### Table of formation energy, density and volume per atom: crystals that contain phosphorus

For 11 crystals that contain phosphorus, the formation energy, density and volume per atom were calculated with vdW-DF-cx, using SIESTA. The values are collected below. The mean atomic mass is read off the formula, so it does not depend on the calculations.

```
crystal        structure  formation energy (eV/atom)  density (g/cm³)  mean atomic mass (u)  volume per atom (Å³)
Li4PC2N3            Amm2                       -0.46              1.4                 12.48                15.189
Li4SiPCN3           Amm2                       -0.37              1.4                 14.09                16.936
Li4Si2PN3           Amm2                       -0.32              1.5                 15.69                17.173
AlAuPCl              R3m                       -0.32              6.2                 72.59                19.432
VInP2I2            P-6m2                       -0.38              5.2                 80.25                25.672
Ga4Sb3P             Amm2                       -0.14              5.1                 84.39                27.338
In2AsP               R3m                       -0.17              5.1                 83.88                27.498
Ga2In4Sb2AsP3         Cm                       -0.15              5.1                 84.17                27.595
Ga3InSb3P             Pm                       -0.11              5.2                 90.03                28.766
GaIn3Sb3P           Amm2                       -0.04              5.3                101.30                31.725
In4Sb3P             Amm2                       -0.06              5.4                106.94                33.123
```

As a tendency, the crystals with the higher formation energies are also those with the higher mean atomic masses, with some exceptions. Compare Li4Si2PN3 and VInP2I2: the formation energy is -0.32 eV/atom for Li4Si2PN3 and -0.38 eV/atom for VInP2I2, while the mean atomic mass is 15.69 u and 80.25 u. So here the higher formation energy goes with the lower mean atomic mass. The mean formation energy is -0.10 eV/atom for the 5 crystals that contain antimony and -0.34 eV/atom for those that do not. No crystal here has a formation energy above that of GaIn3Sb3P, which is -0.04 eV/atom, and none has one below that of Li4PC2N3, which is -0.46 eV/atom.